For 13 single layers that contain selenium, the energy above the bulk and mean nearest-neighbour distance were calculated with SevenNet-0+D3(BJ) using SevenNet, and the results are collected in the following table.

```
crystal        energy above the bulk (J/m²)  mean nearest-neighbour distance (Å)
BiSe2                                  0.59                                2.646
WMoSe4                                 0.55                                2.535
Mo2TeSeS2                              0.55                                2.477
W2SeS3                                 0.51                                2.422
Sb2Te2Se                               0.47                                2.950
GaInTeSe                               0.45                                2.630
ZrHf2Se4S2                             0.43                                2.596
ScBi2SbTe4Se2                          0.42                                2.892
SnSe2                                  0.33                                2.724
In2TeSe                                0.32                                2.760
Ga4TeSe3                               0.31                                2.475
GaSe                                   0.31                                2.461
Sn3Se2S4                               0.29                                2.605
```

At one end of the range lies Sb2Te2Se, with a mean nearest-neighbour distance of 2.950 Å. At the other lies W2SeS3, with 2.422 Å. Judging from these values, energy above the bulk and mean nearest-neighbour distance are not related in any evident manner.